**Formation energy and maximum zone-centre phonon frequency without LO shift for a set of crystals of two elements**

Table 1 lists the formation energy and maximum zone-centre phonon frequency without LO shift of 11 crystals of two elements, calculated at the MACE-MPA-0 level with MACE.

| crystal | formation energy (eV/atom) | max. phonon at Γ, no LO shift (cm⁻¹) |
|---|---|---|
| Co7Cu (C2/m) | 0.0610 | 243.51 |
| Au8S (Immm) | 0.2094 | 233.22 |
| HfP (P6_3/mmc) | -1.2724 | 352.58 |
| Cr3Si (Pm-3n) | -0.3278 | 350.58 |
| Y2O3 (P-3m1) | -3.6448 | 468.84 |
| CoCu (NiAs type) | 0.1408 | 247.66 |
| HfC (zinc blende) | -0.3773 | 383.27 |
| V2Ni (antifluorite) | 0.4456 | 193.45 |
| Sb3Te4 (P6_3/m) | -0.0398 | 146.89 |
| NbSi2 (Fddd) | -0.5495 | 357.50 |
| CoNi3 (Cmmm) | 0.0103 | 283.39 |

Of all entries, V2Ni has the highest formation energy (0.4456 eV/atom) and Y2O3 the lowest (-3.6448 eV/atom). With few exceptions, the formation energy is lower where the maximum zone-centre phonon frequency without LO shift is higher. For CoCu and Sb3Te4, the trend does not hold: the maximum zone-centre phonon frequency without LO shift is 247.66 cm⁻¹ for CoCu and 146.89 cm⁻¹ for Sb3Te4, whereas the formation energy is 0.1408 eV/atom and -0.0398 eV/atom, respectively, so the formation energy of CoCu is higher.